This table covers 6 crystals of space group I4/m. Its columns hold the minimum direct gaps, which we obtain from LAK calculations in VASP. All structures here are relaxed beforehand with r2SCAN. Unlike the other columns, the mean atomic mass is not a calculated result but follows from the formula.

| crystal | mean atomic mass (u) | minimum direct gap (eV) |
|---|---|---|
| Sr2VIrO6 | 51.44 | 0.6 |
| YSc4N5 | 33.88 | 1.2 |
| Sc4AlN5 | 27.68 | 1.8 |
| Sc4GaN5 | 31.96 | 2.0 |
| Ca2TaInO6 | 47.19 | 4.9 |
| CsRb2ScF6 | 46.28 | 6.8 |

Of all entries, CsRb2ScF6 shows the largest minimum direct gap (6.8 eV), while Sr2VIrO6 shows the smallest minimum direct gap (0.6 eV). Across the table, the minimum direct gap and the mean atomic mass vary without a clear pattern between them. The mean minimum direct gap comes to 1.7 eV for the 3 crystals that contain nitrogen, against 4.1 eV for the rest.